## Table of density of states near the Fermi level and volume per atom, crystals of space group P-6m2

For 7 crystals of space group P-6m2, the density of states near the Fermi level and volume per atom were calculated in GPAW with LDA. The results are tabulated here.

```
crystal,DOS within 0.2 eV of the Fermi level (states/eV per atom),volume per atom (Å³)
HfSiC2,0.18,12.6
ZrHfN2,0.26,11.3
TiGa2Ag,0.53,15.5
Al2CuIr,0.54,13.5
PtSeS,0.55,18.2
Pd3Sn,0.73,16.1
MgSc7,1.89,22.3
```

A higher density of states near the Fermi level mostly goes with a larger volume per atom in this table. Compare ZrHfN2 and HfSiC2: density of states near the Fermi level 0.26 states/eV per atom against 0.18 states/eV per atom, volume per atom 11.3 Å³ against 12.6 Å³. Despite the higher density of states near the Fermi level, ZrHfN2 has the smaller volume per atom. Similar density of states near the Fermi level, different volume per atom: Al2CuIr with 0.54 states/eV per atom and 13.5 Å³, PtSeS with 0.55 states/eV per atom and 18.2 Å³. As a rule LDA gives slightly smaller volumes than experiment, hence slightly higher densities.